In the table below are the band gap, mean nearest-neighbour distance and density of 10 crystals of space group P3m1. These values were not taken from elsewhere but calculated by us with r2SCAN+D3(BJ) in the unnamed plane-wave code. We list the mean atomic mass only for reference, since it follows from the chemical formula and not from the calculations.

| crystal | band gap (eV) | mean nearest-neighbour distance (Å) | density (g/cm³) | mean atomic mass (u) |
|---|---|---|---|---|
| Si3GeO8 | 5.540 | 1.61 | 2.2 | 23.7 |
| Al3B5N8 | 0.000 | 1.62 | 2.5 | 15.4 |
| Ga7InN8 | 1.919 | 1.95 | 6.3 | 44.7 |
| Ga2In2AsN3 | 0.000 | 2.08 | 6.3 | 60.8 |
| TiSn2SeS5 | 0.418 | 2.54 | 4.3 | 58.3 |
| ZnHgTeSe | 0.174 | 2.55 | 6.9 | 118.1 |
| HfSn2SeS5 | 1.072 | 2.58 | 5.2 | 72.8 |
| ZrSn2SeS5 | 1.003 | 2.59 | 4.5 | 63.1 |
| ZrSn2Se2S4 | 0.893 | 2.60 | 4.8 | 68.3 |
| Sb2PI | 0.000 | 2.87 | 5.9 | 100.3 |

- The mean nearest-neighbour distance ranges from 1.61 Å for Si3GeO8 up to 2.87 Å for Sb2PI.
- Looking across the table, the mean atomic mass and the mean nearest-neighbour distance mostly move together, so that a higher mean atomic mass usually comes with a larger mean nearest-neighbour distance.
- This tendency does not hold everywhere. ZnHgTeSe has a higher mean atomic mass than ZrSn2Se2S4 (118.1 u against 68.3 u), yet its mean nearest-neighbour distance of 2.55 Å is smaller than the 2.60 Å of ZrSn2Se2S4.
- For the series TiSn2SeS5 2.54 Å, ZrSn2SeS5 2.59 Å, HfSn2SeS5 2.58 Å, in which one element is exchanged for heavier members of its group, the mean nearest-neighbour distance changes direction along the way.